**The density of states near the Fermi level and Fermi velocity of crystals of the CdI2 type**

Calculations with PW91 in FLEUR have given us the density of states near the Fermi level and Fermi velocity of 6 crystals of the CdI2 type, which are set out in the table below. The structures used here were relaxed beforehand with PBE. We list the mean atomic mass only for reference, since it follows from the chemical formula and not from the calculations.

\begin{tabular}{lrrr}
\hline
crystal & DOS within 0.2 eV of the Fermi level (states/eV per atom) & mean atomic mass (u) & mean Fermi velocity (×10⁵ m/s) \\
\hline
PtRu2 & 1.06 & 132.41 & 5.14 \\
IrRu2 & 0.97 & 131.45 & 5.84 \\
RhRu2 & 1.06 & 101.68 & 5.19 \\
CoRu2 & 1.47 & 87.02 & 3.75 \\
Co2Pd & 0.89 & 74.76 & 3.67 \\
FeCo2 & 0.98 & 57.90 & 3.11 \\
\hline
\end{tabular}

As the Fermi velocity becomes higher, the mean atomic mass generally becomes higher as well, though a few crystals may depart from this pattern. This tendency does not hold everywhere. IrRu2 has a higher Fermi velocity than PtRu2 (5.84 ×10⁵ m/s against 5.14 ×10⁵ m/s), yet its mean atomic mass of 131.45 u is lower than the 132.41 u of PtRu2.